### Basal-plane product of resistivity and mean free path, c-axis Drude plasma energy and shear modulus calculated for crystals that contain copper

Calculations with PBEsol in the unnamed code give the basal-plane product of resistivity and mean free path, c-axis Drude plasma energy and shear modulus of the 9 crystals that contain copper listed in the table below.

```
crystal,basal-plane product of resistivity and mean free path (×10⁻¹⁶ Ω m²),c-axis Drude plasma energy (eV),shear modulus (GPa)
CuRu3 (P-6m2),5.44,5.26,134.72
Al2CuRu3 (P-3m1),7.18,4.15,107.23
Ti2CuRu (P4mm),10.45,4.39,71.84
Cu3AgPt2 (P3m1),7.32,5.64,71.30
AlNiCu2 (P4/mmm),7.44,5.49,66.35
GaNiCu (P3m1),8.38,6.54,45.93
SrZnCuGe2 (I-4m2),17.03,4.20,45.52
ZrTaCu2 (P-6m2),13.29,4.14,40.43
TiTaCu2 (P4/mmm),9.86,3.75,37.16
```

The highest shear modulus in the table belongs to CuRu3 (134.72 GPa), the lowest to TiTaCu2 (37.16 GPa). As a broad tendency, the crystals with the higher shear modulus are those with the smaller basal-plane product of resistivity and mean free path, but the tendency admits exceptions. Exceptions exist, and Ti2CuRu and AlNiCu2 provide one. Although Ti2CuRu has the higher shear modulus of the two, 71.84 GPa against 66.35 GPa, its basal-plane product of resistivity and mean free path of 10.45 ×10⁻¹⁶ Ω m² is larger than that of AlNiCu2, 7.44 ×10⁻¹⁶ Ω m². For GaNiCu the shear modulus is 45.93 GPa, for SrZnCuGe2 it is 45.52 GPa, hardly different. The basal-plane product of resistivity and mean free path of the two, 8.38 ×10⁻¹⁶ Ω m² and 17.03 ×10⁻¹⁶ Ω m², differs clearly. Averaged over the 3 crystals that contain ruthenium, the shear modulus comes to 104.60 GPa, compared with 51.11 GPa for the rest.